For each of 14 crystals that contain tungsten, the table shows the mean nearest-neighbour distance and Poisson's ratio. These figures were computed with PBEsol, using the unnamed code.

| crystal | structure | mean nearest-neighbour distance (Å) | Poisson's ratio |
|---|---|---|---|
| TiCuRuW | P4mm | 2.5779 | 0.314 |
| PtIrWMo | Pmmm | 2.7198 | 0.258 |
| TaWSi4 | C2/m | 2.6281 | 0.178 |
| WP | WC type | 2.4464 | 0.254 |
| W3Mo2C5 | P-6m2 | 2.1860 | 0.207 |
| TaAl6W | P4/mmm | 2.7007 | 0.242 |
| Ti2Ru3W | P4/mmm | 2.6215 | 0.312 |
| Nb2W2CN3 | P3m1 | 2.1656 | 0.223 |
| RhIrW6 | Pm-3 | 2.5539 | 0.319 |
| WMo2C3 | P-6m2 | 2.1831 | 0.218 |
| NbW2Si6 | C222 | 2.5434 | 0.201 |
| NbAlWC | P6_3mc | 2.2890 | 0.236 |
| TaWMo2N4 | Pmm2 | 2.1604 | 0.272 |
| W4Si7Ge | Imm2 | 2.5874 | 0.167 |

Between the mean nearest-neighbour distance and the Poisson's ratio, this table shows no clear connection. At one end of the mean nearest-neighbour distance column stands PtIrWMo with 2.7198 Å. At the other end stands TaWMo2N4 with 2.1604 Å.